## Bulk modulus and estimated Vickers hardness of crystals of space group P31m

The table holds the bulk modulus and estimated Vickers hardness of 12 crystals of space group P31m. All values are my own calculations with PBEsol, run in the unnamed plane-wave code.

```
crystal        bulk modulus (GPa)  estimated Vickers hardness (GPa)
B6PN5                      319.37                              45.5
B6P5N                      190.19                              26.7
B6SbP5                     156.94                              22.0
Al2GaIn3N6                 159.35                              11.2
Ga6P5N                      95.20                               8.6
Si9GeSn2                    78.38                               7.1
In6AsN5                    114.94                               6.8
Al5InP6                     83.39                               6.3
Al3GaIn2P6                  79.41                               6.1
GaIn5P6                     69.21                               5.2
SiGe6Sn5                    56.22                               5.1
Al3In3SbAs3P2               64.29                               4.7
```

There is a tendency for the estimated Vickers hardness to be higher in crystals whose bulk modulus is higher, but it does not hold for every pair. Al5InP6 does not fit this: its bulk modulus is higher than that of Si9GeSn2 (83.39 GPa against 78.38 GPa), yet its estimated Vickers hardness is lower (6.3 GPa against 7.1 GPa). The 3 crystals that contain boron have a mean bulk modulus of 222.17 GPa, the others one of 88.93 GPa.